Crystals of space group Amm2 that contain carbon: minimum optical phonon frequency, bulk modulus and Young's modulus

Calculations with PET-OMAD-S in UPET were carried out for 15 crystals of space group Amm2 that contain carbon. The table gives the resulting minimum optical phonon frequency, bulk modulus and Young's modulus.

| crystal | min. optical phonon at Γ (cm⁻¹) | bulk modulus (GPa) | Young's modulus (GPa) |
|---|---|---|---|
| ZrNb3CN3 | 72 | 265.55 | 365 |
| Mg3B5C | 214 | 163.40 | 323 |
| Si7C | 66 | 100.05 | 149 |
| TaNb4CN4 | 98 | 294.41 | 453 |
| Na4Au2SeC | 25 | 36.94 | 28 |
| ZrHf3CN3 | 119 | 248.99 | 391 |
| HfSi3C4 | 121 | 183.89 | 232 |
| VW2CN2 | 124 | 346.20 | 483 |
| RbBC7 | 59 | 97.51 | 160 |
| Ta5NbC3N3 | 135 | 279.97 | 396 |
| Mo3B2C | 159 | 280.37 | 331 |
| Ta2Nb3C5 | 84 | 262.37 | 306 |
| ZrHf3P3C | 82 | 157.88 | 222 |
| Nb3B2C | 92 | 225.35 | 312 |
| V3B2C | 172 | 244.57 | 341 |

Of the crystals in the table, VW2CN2 has the highest Young's modulus (483 GPa) and Na4Au2SeC the lowest (28 GPa). Crystals with a higher bulk modulus tend to have a higher Young's modulus as well. Comparing Mo3B2C with ZrHf3CN3 gives a counterexample. The bulk modulus is higher for Mo3B2C (280.37 GPa against 248.99 GPa), while the Young's modulus is lower (331 GPa against 391 GPa). The mean Young's modulus is 418 GPa among the 5 crystals that contain nitrogen and 240 GPa among those that do not.